For 8 crystals of space group C2/m that contain silicon I calculated the band gaps with RPBE in GPAW. The results are in the table that follows. The crystal structures were relaxed beforehand with PBEsol. Unlike the calculated columns, the mean atomic mass needs nothing beyond the formula.

```
crystal	mean atomic mass (u)	band gap (eV)
WMoSi4	65.4	0.000
SrHfRu4Si4	78.3	0.000
Ti2SiGe	49.1	0.000
SiGe4SnN8	39.2	1.528
Ga4SiO8	33.5	2.777
In2Si2O7	36.2	3.117
Sc2Si2O7	23.5	4.518
Y2Si2O7	31.5	5.259
```

The 4 crystals that contain oxygen have a mean band gap of 3.918 eV. For the others the mean is 0.382 eV. Crystals with a larger band gap tend to have a lower mean atomic mass, though not in every case. One exception is In2Si2O7: its band gap is larger than that of Ga4SiO8 (3.117 eV against 2.777 eV), yet its mean atomic mass is higher (36.2 u against 33.5 u).